## Surface energy and mean nearest-neighbour distance of films that contain arsenic

9 films that contain arsenic listed. Their surface energy and mean nearest-neighbour distance were calculated with MACE-MPA-0, run in MACE.

| crystal | crystal structure | film | surface energy (J/m²) | mean nearest-neighbour distance (Å) |
|---|---|---|---|---|
| Na4PdPtAs4(100) | C2/m | 20.4 Å | 0.268 | 2.74 |
| Ga2InAs3(11-20) | P3m1 | 4.2 Å | 0.445 | 2.48 |
| CaZn2SbAs(11-20) | P3m1 | 4.3 Å | 0.476 | 2.64 |
| SrZn2SbAs(11-20) | P3m1 | 8.7 Å | 0.500 | 2.70 |
| CdCoAs(100) | P4/nmm | 10.0 Å | 0.581 | 2.47 |
| CdAs2O6(11-20) | P-31m | 4.9 Å | 0.651 | 1.82 |
| GaNiPdAs(100) | Pmn2_1 | 3.5 Å | 0.829 | 2.34 |
| SrCo2As2(101) | I4/mmm | 3.7 Å | 0.985 | 2.49 |
| FeCoAs2(010) | Pmn2_1 | 5.2 Å | 1.212 | 2.33 |

The surface energy of FeCoAs2(010) is the highest here, 1.212 J/m². That of Na4PdPtAs4(100) is the lowest, 0.268 J/m². As mean nearest-neighbour distance goes up, surface energy mostly goes down. A few rows do not fit.

Compare SrZn2SbAs(11-20) and Ga2InAs3(11-20). SrZn2SbAs(11-20) has the larger mean nearest-neighbour distance, 2.70 Å against 2.48 Å. But its surface energy is higher, 0.500 J/m² against 0.445 J/m². SrCo2As2(101) and CdCoAs(100) are another exception. SrCo2As2(101) has the larger mean nearest-neighbour distance (2.49 Å against 2.47 Å), but its surface energy is higher (0.985 J/m² against 0.581 J/m²). 3 crystals contain cobalt. Their mean surface energy is 0.926 J/m². The others average 0.528 J/m².